## Calculated formation energy, volume per atom and density for crystals of space group I-4m2 that contain tin

The table lists 14 crystals of space group I-4m2 that contain tin together with their formation energy, volume per atom and density, as calculated with PET-OMat-S in UPET 0.3.1. We did not calculate the mean atomic mass. It is simply worked out from the formula.

```
crystal	formation energy (eV/atom)	mean atomic mass (u)	volume per atom (Å³)	density (g/cm³)
SnSb2Te4	-0.09	124.66	34.277	6.04
Ni4CuAgSnSb	-0.07	80.83	14.074	9.54
Si6SnC7	-0.06	26.52	11.212	3.93
SnSb	0.04	120.23	29.175	6.84
Si2Ge3Sn	0.07	65.46	24.382	4.46
Si3Ge5Sn2	0.07	68.48	24.896	4.57
Si4GeSn	0.09	50.61	23.177	3.63
Si7Sn3	0.13	55.27	24.475	3.75
Si2Sn	0.15	58.29	25.117	3.85
Si3SnC2	0.18	37.83	15.406	4.08
Ta2Ge2SnC	0.25	106.31	21.889	8.07
Si2Ge2SnC	0.39	55.36	19.420	4.73
Ge2SnPb2C	0.66	115.06	27.347	6.99
GeSn3C2	0.69	75.46	20.388	6.15
```

None of the other crystals reaches the density of Ni4CuAgSnSb, which is 9.54 g/cm³, and none goes below that of Si4GeSn, which is 3.63 g/cm³. On the whole, the density follows the mean atomic mass upward, although some crystals may not fit the trend. The trend does not hold for SnSb2Te4 compared with Ni4CuAgSnSb. With 124.66 u against 80.83 u, SnSb2Te4 has the higher mean atomic mass, but its density of 6.04 g/cm³ is lower than that of Ni4CuAgSnSb, which is 9.54 g/cm³. The lower density of SnSb2Te4 comes entirely from how much space its atoms need. Its volume per atom is 34.277 Å³, against 14.074 Å³ for Ni4CuAgSnSb, which outweighs the heavier atoms of SnSb2Te4. If we take only the 8 crystals that contain silicon, their mean density is 4.12 g/cm³, while the rest of the table averages 7.27 g/cm³.